**Lattice parameter c and mean nearest-neighbour distance of crystals of space group P-4m2 that contain carbon: calculated values**

Calculations with TPSS in VASP 6.6.1 gave the lattice parameter c and mean nearest-neighbour distance for 9 crystals of space group P-4m2 that contain carbon, which are tabulated below. Unlike the other columns, the mean atomic mass was derived from the formula rather than calculated.

| crystal | mean atomic mass (u) | c (Å) | mean nearest-neighbour distance (Å) |
|---|---|---|---|
| SiC3 | 16 | 4.1026 | 1.70 |
| SnC3 | 39 | 4.6991 | 1.81 |
| PbC3 | 61 | 6.5615 | 1.86 |
| MoSiC2 | 37 | 4.8216 | 1.94 |
| ScZnInC2 | 50 | 5.3474 | 2.27 |
| SiSn2C | 69 | 5.6295 | 2.36 |
| ScInCdC2 | 59 | 5.5511 | 2.37 |
| ScInHgC2 | 77 | 5.6204 | 2.40 |
| ScInSnC2 | 61 | 6.0332 | 2.43 |

The mean nearest-neighbour distance ranged from 1.70 Å for SiC3 to 2.43 Å for ScInSnC2. In general, a higher mean atomic mass went together with a larger mean nearest-neighbour distance, although not in every case. The tendency did not hold for PbC3 compared with ScZnInC2: with a higher mean atomic mass (61 u against 50 u), PbC3 had a smaller mean nearest-neighbour distance, 1.86 Å against 2.27 Å.